Table of mean nearest-neighbour distance, static permittivity and minimum direct gap for crystals that contain lithium

We calculate the mean nearest-neighbour distance, static permittivity and minimum direct gap of 9 crystals that contain lithium with r2SCAN in the unnamed plane-wave code, and the table below gives the results.

| crystal | structure | mean nearest-neighbour distance (Å) | static relative permittivity | minimum direct gap (eV) |
|---|---|---|---|---|
| LiHO | R3m | 1.291 | 7.2 | 5.59 |
| LiGeBO4 | I-4 | 1.587 | 6.3 | 5.85 |
| Li2PNO2 | Cmc2_1 | 1.696 | 6.3 | 6.57 |
| LiO | P6_3/mmc | 1.783 | 8.6 | 2.84 |
| Li3VO4 | Pmn2_1 | 1.802 | 6.5 | 4.52 |
| LiAlO2 | I-42d | 1.822 | 5.8 | 6.11 |
| LiYO2 | P6_3/mmc | 1.902 | 17.1 | 3.90 |
| Li2ZnSiS4 | Pmn2_1 | 2.217 | 7.0 | 3.41 |
| SrLi2SnS4 | I-42m | 2.503 | 9.9 | 2.98 |

The static permittivity ranges from 5.8 for LiAlO2 to 17.1 for LiYO2. The minimum direct gap tends to fall as the static permittivity rises: where the static permittivity is higher, the minimum direct gap is mostly smaller. The tendency does not hold for LiYO2 and LiO. Although LiYO2 has the higher static permittivity of the two, 17.1 against 8.6, its minimum direct gap of 3.90 eV is larger than the 2.84 eV of LiO.